### A table of band gap, ionisation energy and electron affinity for films with (11-20) faces that contain phosphorus

For each of 8 films with (11-20) faces that contain phosphorus, we calculated the band gap, ionisation energy and electron affinity with LDA, using VASP, and the results are collected in the table below. Keep in mind that a different method, PBEsol, was used to relax the crystal structures before these calculations were done.

| crystal | crystal structure | film | band gap (eV) | ionisation energy (eV) | electron affinity (eV) |
|---|---|---|---|---|---|
| AlP(11-20) | wurtzite | 3.9 Å | 2.119 | 6.155 | 4.04 |
| AlInP2(11-20) | R3m | 8.0 Å | 1.347 | 5.710 | 4.36 |
| Ga4InP5(11-20) | R3m | 7.8 Å | 1.121 | 5.503 | 4.38 |
| AlGaPN(11-20) | P3m1 | 5.3 Å | 0.936 | 5.614 | 4.68 |
| Al2AsP(11-20) | R3m | 13.8 Å | 0.816 | 5.648 | 4.83 |
| AsP(11-20) | R3m | 5.4 Å | 0.252 | 5.168 | 4.92 |
| AlIn2AsP2(11-20) | P3m1 | 6.1 Å | 0.498 | 5.481 | 4.98 |
| Al3AsP2(11-20) | P3m1 | 5.9 Å | 0.289 | 5.659 | 5.37 |

At one end of the range is AlP(11-20), whose band gap is largest in the table at 2.119 eV, and at the other end is AsP(11-20), whose band gap is smallest, at 0.252 eV. If you sort the table by electron affinity, you will find that a larger electron affinity generally means a smaller band gap. Look at AlIn2AsP2(11-20) and AsP(11-20) to see that the rule is not strict: AlIn2AsP2(11-20) has a larger electron affinity (4.98 eV against 4.92 eV), but a larger band gap (0.498 eV against 0.252 eV). If we separate out the 4 crystals that contain arsenic, their band gap averages 0.464 eV, against 1.381 eV for the others.